For this exercise we calculated the change in volume per atom and distance to the site's neighbours of 11 point defects in crystals that contain silver with PBEsol, using the unnamed code, and collected the results in the table.

```
crystal      crystal structure                                                              defect  change in volume (%)  mean distance to neighbours (Å)
In4Ag3                    Amm2                                                              25% Cd                 -2.54                           3.0603
In3Ag                 P6_3/mmc                                          Co-doped, cell of 24 atoms                 -2.39                           2.7572
AgAuO                     Cmme                                          Cd-doped, cell of 24 atoms                 -1.39                           2.1240
Ag4I3Br                   P3m1                                          Te-doped, cell of 32 atoms                 -0.82                           2.6571
Al7AgPt5Ru2                 Cm                                          Ge-doped, cell of 45 atoms                  0.04                           2.8285
LiAg3                 P6_3/mmc                    16.7% Zn, +3% biaxial strain in the (0001) plane                  0.09                           2.8495
AlAgSeS                    R3m  As-doped, +3% biaxial strain in the (0001) plane, cell of 28 atoms                  0.27                           2.5349
ScZrAgSe4                 Imma                                          Lu-doped, cell of 28 atoms                  0.97                           2.7712
AgCl                 rock salt                                          Mn-doped, cell of 32 atoms                  1.28                           2.5242
Ag4TeSe5                  I4/m                                          Bi-doped, cell of 30 atoms                  1.89                           2.9218
Mg2InAgS4                I-42m                                                              25% Bi                  7.24                           2.8602
```

No crystal in the table exceeds In4Ag3 with 25% Cd in distance to the site's neighbours (3.0603 Å), and none falls below Cd-doped AgAuO (2.1240 Å). For these crystals, the change in volume per atom and the distance to the site's neighbours appear to vary independently of each other. Split the table into the 3 crystals that contain indium and the rest. The mean distance to the site's neighbours is 2.8926 Å in the first group and 2.6514 Å in the second.